A survey of formation energy, volume per atom and density in crystals that contain tungsten

This table gathers the formation energy, volume per atom and density of 7 crystals that contain tungsten, all computed at the RPBE level with GPAW.

| crystal | formation energy (eV/atom) | volume per atom (Å³) | density (g/cm³) |
|---|---|---|---|
| TaWSi4 (P4/mmm) | −0.3383 | 14.4 | 9.164 |
| TaWGe4 (P4/mmm) | −0.0285 | 16.2 | 11.219 |
| TaAl4W (P4/mmm) | −0.0089 | 16.3 | 8.023 |
| WMo (R-3m) | 0.3860 | 16.6 | 14.010 |
| Au3W (Fm-3m) | 0.5677 | 17.8 | 18.085 |
| AuW3 (Fm-3m) | 0.5700 | 16.8 | 18.456 |
| AgW (CsCl type) | 1.2041 | 16.9 | 14.328 |

Of all the entries, Au3W shows the largest volume per atom and TaWSi4 the smallest: 17.8 Å³ against 14.4 Å³. As a rule, though not without exceptions, the formation energy rises with the volume per atom. The trend fails for Au3W against AuW3: Au3W leads in volume per atom (17.8 Å³ against 16.8 Å³), but its formation energy is lower (0.5677 eV/atom against 0.5700 eV/atom). AuW3 and AgW have nearly the same volume per atom, 16.8 Å³ and 16.9 Å³, but clearly different formation energies: 0.5700 eV/atom and 1.2041 eV/atom. Those 3 crystals that contain tantalum average 15.6 Å³ in volume per atom, while the remaining ones average 17.0 Å³.